## Computed Fermi velocity and density of states near the Fermi level of crystals with the Heusler structure

This table covers 7 crystals with the Heusler structure. For each crystal it gives Fermi velocity and density of states near the Fermi level, as calculated with r2SCAN+SOC in VASP. The structures used here come from an earlier relaxation with PBEsol.

| crystal | mean Fermi velocity (×10⁵ m/s) | DOS within 0.2 eV of the Fermi level (states/eV per atom) |
|---|---|---|
| LiIn2Ir | 8.8 | 0.4 |
| LiGa2Ir | 8.1 | 0.4 |
| LiAl2Ir | 7.5 | 0.4 |
| MgNi2Sb | 6.5 | 0.4 |
| MgNi2Sn | 6.7 | 0.5 |
| MgInNi2 | 5.8 | 0.6 |
| TaAgRu2 | 2.9 | 1.3 |

At 8.8 ×10⁵ m/s, LiIn2Ir has the highest Fermi velocity in the table. At the other end stands TaAgRu2, with 2.9 ×10⁵ m/s. A higher Fermi velocity mostly goes with a lower density of states near the Fermi level. This is a tendency, not a strict rule. The tendency fails for MgNi2Sn and MgNi2Sb. The Fermi velocity is 6.7 ×10⁵ m/s for MgNi2Sn and 6.5 ×10⁵ m/s for MgNi2Sb. The density of states near the Fermi level is 0.5 states/eV per atom for MgNi2Sn and 0.4 states/eV per atom for MgNi2Sb, so that of MgNi2Sn is higher. One element moves down its group in LiAl2Ir 7.5 ×10⁵ m/s, LiGa2Ir 8.1 ×10⁵ m/s, LiIn2Ir 8.8 ×10⁵ m/s. The Fermi velocity climbs at every step.